Calculated values of formation energy, minimum optical phonon frequency and bulk modulus for a set of crystals of space group P2/m that contain niobium

The table below lists the formation energy, minimum optical phonon frequency and bulk modulus of 7 crystals of space group P2/m that contain niobium, all calculated with MACE-MPA-0 in MACE.

```
crystal    formation energy (eV/atom)  min. optical phonon at Γ (cm⁻¹)  bulk modulus (GPa)
TaNbMo2                        -0.085                            138.5              252.53
NbMo                           -0.059                            120.3              246.71
NbCrMo2N4                      -0.508                            -61.9              340.12
TaNbW2                         -0.058                            126.6              288.43
ZrNb3                           0.053                             96.1              135.79
ZrNb5                           0.034                             69.4              144.84
TaNb7N8                        -0.950                            -58.2              286.66
```

Among the crystals in the table, NbCrMo2N4 has the highest bulk modulus at 340.12 GPa, and ZrNb3 has the lowest at 135.79 GPa. Crystals with a higher formation energy tend to have a lower bulk modulus, though not in every case. One exception is TaNbW2. Its formation energy is higher than that of TaNbMo2 (-0.058 eV/atom against -0.085 eV/atom), yet its bulk modulus is higher (288.43 GPa against 252.53 GPa). The 3 crystals that contain molybdenum have a mean bulk modulus of 279.79 GPa. The others average 213.93 GPa.

The phonon frequencies are listed below. Any negative number here marks an imaginary frequency, which shows that the structure is unstable in this form.